For 9 crystals that contain antimony, the table gives the minimum optical phonon frequency and density. These values come from calculations with PBE, carried out in Quantum ESPRESSO 7.5.

```
crystal                min. optical phonon at Γ (cm⁻¹)  density (g/cm³)
SrLaZnSbO6 (F-43m)                              -220.1              6.4
Al3InSb4 (Pmm2)                                   44.3              4.5
CaCd2Sb2 (P-3m1)                                  45.2              5.8
Al3InSb4 (P-43m)                                  50.2              4.5
Al3Sb2As (Imm2)                                   66.5              4.0
FeSbAs (Pmn2_1)                                   91.8              7.9
TaNbSb2 (Imm2)                                   100.8             10.0
CuPtSb (half-Heusler)                            128.9             10.9
NbFeSb (half-Heusler)                            201.1              8.5
```

Of all the crystals listed, CuPtSb has the highest density (10.9 g/cm³) and Al3Sb2As the lowest (4.0 g/cm³). The density and the minimum optical phonon frequency tend to move together. A higher density usually comes with a higher minimum optical phonon frequency, but not in every case. The tendency does not always hold. For SrLaZnSbO6 the density is 6.4 g/cm³, for Al3Sb2As it is 4.0 g/cm³. The minimum optical phonon frequency of SrLaZnSbO6 is -220.1 cm⁻¹, which is lower than the 66.5 cm⁻¹ of Al3Sb2As. Averaged over the 3 crystals that contain aluminium, the density comes to 4.3 g/cm³. For the remaining crystals the mean is 8.2 g/cm³.

One point about the table: negative values are the usual way of writing imaginary frequencies, and their presence means the structure is not stable in this form.